Here are 13 crystals of space group R-3m. The band gap and maximum zone-centre phonon frequency without LO shift in each row come from r2SCAN calculations run in GPAW.

| crystal | band gap (eV) | max. phonon at Γ, no LO shift (cm⁻¹) |
|---|---|---|
| Si3Ge | 0.000 | 525.3 |
| Si3Sn | 0.000 | 499.3 |
| SrSi2 | 0.000 | 403.0 |
| NaCrS2 | 1.761 | 342.7 |
| NaCrSe2 | 1.060 | 277.8 |
| TlAsS2 | 0.376 | 264.0 |
| MgSn | 0.000 | 261.3 |
| TlSbS2 | 0.293 | 242.7 |
| TlBiS2 | 0.657 | 242.5 |
| MgHf | 0.000 | 238.2 |
| Rh3Pb2Te2 | 0.000 | 234.6 |
| PtIr | 0.000 | 196.3 |
| Bi | 0.000 | 113.3 |

Knowing the band gap of a crystal in this table tells us little about its maximum zone-centre phonon frequency without LO shift. Down one group of the periodic table: TlAsS2 264.0 cm⁻¹, TlSbS2 242.7 cm⁻¹, TlBiS2 242.5 cm⁻¹. The maximum zone-centre phonon frequency without LO shift goes down at each step. The maximum zone-centre phonon frequency without LO shift ranges from 113.3 cm⁻¹ for Bi up to 525.3 cm⁻¹ for Si3Ge.